Calculations with r2SCAN in VASP 6.6.1 provide the band gap and density of 7 crystals of space group Cmc2_1, which are given in the table below.

| crystal | band gap (eV) | density (g/cm³) |
|---|---|---|
| ZrW3Si4 | 0.0 | 10.5 |
| Pd3PtGe4 | 0.0 | 10.3 |
| Pd3PtSi4 | 0.0 | 8.8 |
| Zr2NiPtSi4 | 0.0 | 7.2 |
| MgZn2TeSe2 | 1.6 | 4.7 |
| BaSrCdP2 | 1.3 | 4.6 |
| Mg2PN3 | 4.4 | 3.1 |

As the band gap increases, the density mostly decreases. An exception is MgZn2TeSe2. Its band gap of 1.6 eV exceeds the 1.3 eV of BaSrCdP2, but its density, 4.7 g/cm³, is higher than that of BaSrCdP2, 4.6 g/cm³. For the 3 crystals that contain silicon, the density averages 8.8 g/cm³, against 5.7 g/cm³ for the other crystals. The density is highest for ZrW3Si4, at 10.5 g/cm³, and lowest for Mg2PN3, at 3.1 g/cm³. Some of these crystals exist only on paper, and calculations of this kind do not show whether all of them can be made.